Calculated maximum shift of a host atom and outward shift of the neighbours of aluminium vacancies in crystals that contain antimony

The table lists maximum shift of a host atom and outward shift of the neighbours for 7 aluminium vacancies in crystals that contain antimony. All values were calculated with PBEsol in VASP.

```
crystal	crystal structure	defect	max. shift of a host atom (Å)	mean outward shift of neighbours (Å)
AlGa2Sb3	Pm	Al vacancy (site 2 of 2), cell of 23 atoms	0.378	-0.31
AlGaIn2Sb4	P-4m2	Al vacancy, cell of 31 atoms	0.382	-0.36
Al4Sb3As	Cm	Al vacancy (site 4 of 4), cell of 31 atoms	0.417	-0.38
AlGa2SbAs2	Imm2	Al vacancy, cell of 29 atoms	0.529	-0.35
AlIn3SbP3	R3m	Al vacancy, cell of 31 atoms	0.538	-0.09
Al3In3Sb5As	Pm	Al vacancy (next to 4 Sb), cell of 23 atoms	0.738	-0.32
Al2In4Sb5P	P3m1	Al vacancy (next to 3 P and 1 Sb), cell of 35 atoms	1.910	-0.38
```

Here the maximum shift of a host atom says little about the outward shift of the neighbours. No clear trend is seen. For the Al vacancy in AlGa2SbAs2 and the Al vacancy in AlIn3SbP3, the maximum shift of a host atom is close: 0.529 Å and 0.538 Å. The outward shift of the neighbours, however, is -0.35 Å for the Al vacancy in AlGa2SbAs2 and -0.09 Å for the Al vacancy in AlIn3SbP3.